# Table of formation energy, mean nearest-neighbour distance and density of states near the Fermi level across crystals of two elements

The following table gives calculated formation energy, mean nearest-neighbour distance and density of states near the Fermi level for 10 crystals of two elements. The calculations used PBE+D3 and were carried out in CP2K.

| crystal | structure | formation energy (eV/atom) | mean nearest-neighbour distance (Å) | DOS within 0.2 eV of the Fermi level (states/eV per atom) |
|---|---|---|---|---|
| SiC | Pmma | 0.514 | 1.76 | 0.199 |
| RbC8 | P6/mmm | -0.106 | 1.63 | 0.237 |
| Al2Au | antifluorite | -0.454 | 2.59 | 0.301 |
| BaAu2 | P6/mmm | -0.644 | 3.03 | 0.307 |
| LuSe | rock salt | -1.607 | 2.80 | 0.470 |
| NaSb | NiAs type | 0.162 | 2.96 | 0.511 |
| InAs | P4/mmm | 0.103 | 2.87 | 0.520 |
| LuTe | rock salt | -1.139 | 3.01 | 0.557 |
| CaHg | CsCl type | -0.567 | 3.24 | 0.565 |
| InAs | rock salt | -0.070 | 2.86 | 0.589 |

The table shows a positive tendency between density of states near the Fermi level and mean nearest-neighbour distance. A higher density of states near the Fermi level mostly comes with a larger mean nearest-neighbour distance. A counterexample: InAs (rock salt) (density of states near the Fermi level 0.589 states/eV per atom, mean nearest-neighbour distance 2.86 Å) and BaAu2 (density of states near the Fermi level 0.307 states/eV per atom, mean nearest-neighbour distance 3.03 Å). The density of states near the Fermi level of InAs (rock salt) is higher, yet its mean nearest-neighbour distance is smaller. Of the crystals listed, CaHg has the largest mean nearest-neighbour distance (3.24 Å) and RbC8 has the smallest mean nearest-neighbour distance (1.63 Å).